I calculated the minimum direct gaps of 7 crystals of space group Imm2 that contain nitrogen with PBEsol. The program used was SIESTA. The results are collected in the table. A relaxation with r2SCAN was done first. The calculations here use the resulting structures. The mean atomic mass is not a calculated result. It follows directly from the chemical formula.

<table>
<tr><th>crystal</th><th>minimum direct gap (eV)</th><th>mean atomic mass (u)</th></tr>
<tr><td>Al3AsPN</td><td>0.4</td><td>33.5</td></tr>
<tr><td>YSc3AlN5</td><td>0.7</td><td>32.1</td></tr>
<tr><td>YScBN3</td><td>0.9</td><td>31.1</td></tr>
<tr><td>YScAlN3</td><td>1.0</td><td>33.8</td></tr>
<tr><td>YScInN3</td><td>1.5</td><td>48.5</td></tr>
<tr><td>YScGaN3</td><td>1.5</td><td>40.9</td></tr>
<tr><td>Hf3Si3N8</td><td>2.0</td><td>52.3</td></tr>
</table>

The columns for minimum direct gap and mean atomic mass show a trend. The mean atomic mass mostly increases as the minimum direct gap increases. One exception can be seen when YScBN3 is compared with Al3AsPN. YScBN3 has the larger minimum direct gap, 0.9 eV against 0.4 eV. But its mean atomic mass is lower, 31.1 u against 33.5 u. Hf3Si3N8 has a minimum direct gap of 2.0 eV. This is the largest minimum direct gap in the table. Al3AsPN has the smallest minimum direct gap, at 0.4 eV. The mean minimum direct gap differs between two groups. It is 0.7 eV for the 3 crystals that contain aluminium. It is 1.5 eV for the others.

Some of these crystals exist only on paper. Calculations like ours cannot show whether all of them can be made.